# Crystals of space group I4/mcm that contain oxygen and their lattice parameter c, mean nearest-neighbour distance and formation energy

I calculated the lattice parameter c, mean nearest-neighbour distance and formation energy of 10 crystals of space group I4/mcm that contain oxygen with PBE, running GPAW, and set out the values in the table below.

```
crystal     c (Å)  mean nearest-neighbour distance (Å)  formation energy (eV/atom)
SrCu2P2O6   6.759                                 1.75                      -1.290
SrTiO3      7.904                                 2.11                      -3.121
LuYO3       8.266                                 2.20                      -3.143
SrAl2Cu2O6  6.641                                 1.85                      -1.715
LuAlO3      7.432                                 1.97                      -3.137
MgZrO3      8.005                                 2.12                      -2.771
SrCu2B2O6   6.873                                 1.60                      -1.866
MgTiO3      7.543                                 2.00                      -2.687
CaMnO3      7.654                                 2.01                      -2.242
CaTiO3      7.839                                 2.06                      -3.105
```

No crystal in the table exceeds SrCu2P2O6 in formation energy (-1.290 eV/atom), and none falls below LuYO3 (-3.143 eV/atom). I find that lattice parameter c and formation energy tend to move in opposite directions: where the lattice parameter c is larger, the formation energy is usually lower.

A counterexample: MgZrO3 (lattice parameter c 8.005 Å, formation energy -2.771 eV/atom) and LuAlO3 (lattice parameter c 7.432 Å, formation energy -3.137 eV/atom). The lattice parameter c of MgZrO3 is larger, yet its formation energy is higher. The 3 crystals that contain copper have a mean formation energy of -1.624 eV/atom, the others one of -2.887 eV/atom. Going down the group in the series MgTiO3 -2.687 eV/atom, CaTiO3 -3.105 eV/atom, SrTiO3 -3.121 eV/atom, I find that the formation energy decreases at every step.